### Lattice parameter a, density of states near the Fermi level and density for a set of crystals of space group P3m1 that contain oxygen

The values in the table come from rev-vdW-DF2 calculations in Quantum ESPRESSO 7.5 and give the lattice parameter a, density of states near the Fermi level and density of 7 crystals of space group P3m1 that contain oxygen.

```
crystal    a (Å)  DOS within 0.2 eV of the Fermi level (states/eV per atom)  density (g/cm³)
CoSO       3.023                                                       0.99            4.946
IrTeO      3.541                                                       1.10           10.938
PtTeO      3.665                                                       0.10           11.280
ZrCuGe2O5  3.198                                                       0.22            4.712
CuGe2SnO5  3.171                                                       0.25            5.106
CdGe2SnO5  3.317                                                       0.09            5.734
IrSO       3.325                                                       0.95            9.251
```

IrTeO has the highest density of states near the Fermi level in the table, 1.10 states/eV per atom, and CdGe2SnO5 has the lowest, 0.09 states/eV per atom. Across the table, the lattice parameter a gives no clear indication of the density of states near the Fermi level. CdGe2SnO5 and IrSO have nearly the same lattice parameter a, 3.317 Å and 3.325 Å, but their density of states near the Fermi level differs clearly: 0.09 states/eV per atom against 0.95 states/eV per atom. The 3 crystals that contain germanium have a mean density of states near the Fermi level of 0.19 states/eV per atom, the others a mean of 0.79 states/eV per atom.